In the following table, 8 point defects in crystals that contain tantalum are compared by their distance to the site's neighbours and change in volume per atom. These values come from calculations with r2SCAN in VASP 6.6.1.

```
crystal	crystal structure	defect	mean distance to neighbours (Å)	change in volume (%)
Ta	bcc	12.5% Mn	2.815	-5.078
TaNb3P4	Cm	16.7% Ti	2.520	-0.404
TaNbP2	Cm	16.7% Ti	2.520	-0.144
BaTaO3	cubic perovskite	12.5% Nb	2.083	0.132
TaW3Mo2	Cm	25% Zr	2.799	0.652
TaSi4C5	P3m1	Ge-doped, cell of 40 atoms	1.967	0.723
K2TaSbO6	P4/mmm	8.33% N	2.014	1.286
LaTaO4	Cmc2_1	6.25% P	2.472	3.917
```

The largest distance to the site's neighbours is found for Ta with 12.5% Mn and the smallest for Ge-doped TaSi4C5, with values of 2.815 Å and 1.967 Å. Crystals with a larger change in volume per atom mostly have a smaller distance to the site's neighbours, although this is a tendency and not a strict rule. An exception is LaTaO4 with 6.25% P: its change in volume per atom is larger than that of Ge-doped TaSi4C5 (3.917 % against 0.723 %), yet its distance to the site's neighbours is larger (2.472 Å against 1.967 Å).